### Density of states near the Fermi level and net spin moment per atom calculated for crystals of two elements

For this part of the report, 17 crystals of two elements were calculated with r2SCAN in VASP 6.6.1, and their density of states near the Fermi level and net spin moment per atom are given in the table. The atomic positions and cell shapes came from an earlier relaxation with PBE.

| crystal | DOS within 0.2 eV of the Fermi level (states/eV per atom) | net moment per atom (μB) |
|---|---|---|
| Fe7Pd (Cmmm) | 0.69 | 2.41 |
| Fe4Pd (R-3m) | 0.63 | 2.39 |
| Fe5Ni (P-6m2) | 0.99 | 2.30 |
| Fe2Co3 (I4/mmm) | 0.41 | 2.24 |
| FeCo3 (Pmm2) | 1.08 | 2.00 |
| FeCo7 (P4/mmm) | 0.66 | 1.93 |
| CrSb (NiAs type) | 0.42 | 1.54 |
| CrN (rock salt) | 0.37 | 1.46 |
| Co2Mo (cubic Laves) | 0.97 | 1.32 |
| PrHg2 (P6/mmm) | 1.34 | 0.93 |
| Ni5Pt (P2/m) | 1.16 | 0.70 |
| Ni3Pd (Cmmm) | 0.84 | 0.66 |
| Ni5Pd (P-6m2) | 1.32 | 0.64 |
| AlCo (Pmm2) | 0.51 | 0.59 |
| CrNi3 (R-3m) | 1.30 | 0.43 |
| NiRu (P3m1) | 1.32 | 0.37 |
| Co2Te3 (R-3) | 0.34 | 0.24 |

I looked for a link between net spin moment per atom and density of states near the Fermi level but found none that was clear in these data. The largest net spin moment per atom in the table was found for Fe7Pd, at 2.41 μB, while the smallest net spin moment per atom was that of Co2Te3, at 0.24 μB.